## Table of volume per atom, maximum zone-centre phonon frequency without LO shift and lattice parameter c for crystals of the WC type

The table lists 8 crystals of the WC type with their volume per atom, maximum zone-centre phonon frequency without LO shift and lattice parameter c. We calculate all values with PBE in the unnamed plane-wave code.

```
crystal,volume per atom (Å³),"max. phonon at Γ, no LO shift (cm⁻¹)",c (Å)
ZrHf,22.97,125.3,5.127
AuPt,16.76,150.9,4.853
HfGa,19.62,212.8,4.642
AlCu,13.72,299.6,4.079
AlRh,14.34,352.0,3.805
WN,10.34,459.9,2.902
MoC,10.40,589.0,2.825
CrN,8.05,574.3,2.594
```

The table shows a trend. The maximum zone-centre phonon frequency without LO shift is usually lower in crystals whose lattice parameter c is larger. CrN has a lattice parameter c of 2.594 Å and a maximum zone-centre phonon frequency without LO shift of 574.3 cm⁻¹. MoC has a larger lattice parameter c, 2.825 Å. Its maximum zone-centre phonon frequency without LO shift, 589.0 cm⁻¹, is nonetheless higher. This pair goes against the trend. CrN shows the smallest lattice parameter c, 2.594 Å. ZrHf shows the largest, 5.127 Å.